Lattice parameter a and formation energy: results for crystals of space group Fm-3m that contain lead

Calculations with SevenNet-l3i5 in SevenNet gave lattice parameter a and formation energy for 14 crystals of space group Fm-3m that contain lead, as tabulated below. Mean atomic mass comes directly from the chemical formula, not from the calculations.

| crystal | mean atomic mass (u) | a (Å) | formation energy (eV/atom) |
|---|---|---|---|
| ScTaPb2Se6 | 111 | 10.318 | -0.651 |
| ScTaPb2S6 | 83 | 9.827 | -0.828 |
| InPb2BiO6 | 83 | 8.482 | -1.005 |
| YNbPb2O6 | 69 | 8.470 | -2.175 |
| Sr2SnPbO6 | 60 | 8.416 | -1.879 |
| ZrHfPb2O6 | 78 | 8.365 | -2.464 |
| ScPb2BiO6 | 76 | 8.361 | -1.558 |
| HfSnPb2O6 | 81 | 8.278 | -1.968 |
| NaRePb2O6 | 72 | 8.255 | -1.387 |
| InRePb2O6 | 81 | 8.236 | -1.250 |
| GaPb2BiO6 | 79 | 8.221 | -1.086 |
| ScTaPb2O6 | 74 | 8.205 | -2.353 |
| AgPb3 | 182 | 7.690 | 0.075 |
| Ag3Pb | 133 | 6.938 | 0.082 |

In this table, lattice parameter a and mean atomic mass show no clear relation. Of the crystals, 3 contain tantalum. Their lattice parameter a averages 9.450 Å, against 8.156 Å for the remainder.